Calculations with vdW-DF, carried out in SIESTA, give the effective electron mass, mean nearest-neighbour distance and band gap of the 7 crystals that contain caesium listed below. Whether all of these crystals can actually be made is not shown by calculations of this kind, and some of them exist only on paper.

| crystal | structure | electron mass (mₑ) | mean nearest-neighbour distance (Å) | band gap (eV) |
|---|---|---|---|---|
| CsRb2KI2Br2 | I-4m2 | 0.36 | 3.53 | 3.88 |
| CsK3I2Br2 | I4/mmm | 0.37 | 3.46 | 3.90 |
| Cs2PtF6 | Fm-3m | 4.28 | 2.27 | 2.57 |
| Cs2PdF6 | Fm-3m | 4.63 | 2.25 | 2.05 |
| CsRbGeF6 | P3m1 | 0.81 | 2.15 | 5.30 |
| Cs2NiF6 | Fm-3m | 7.37 | 2.14 | 1.56 |
| CsReO4 | I4_1/amd | 2.27 | 1.99 | 4.08 |

On the whole, a larger effective electron mass goes with a smaller band gap in this table. Compared with CsRb2KI2Br2, CsRbGeF6 has the larger effective electron mass (0.81 mₑ against 0.36 mₑ). Even so, its band gap is larger: 5.30 eV against 3.88 eV. The band gap spans from 1.56 eV for Cs2NiF6 up to 5.30 eV for CsRbGeF6. Each step of the series Cs2NiF6 1.56 eV, Cs2PdF6 2.05 eV, Cs2PtF6 2.57 eV, in which one element is exchanged for the next heavier member of its group, brings a rise in band gap.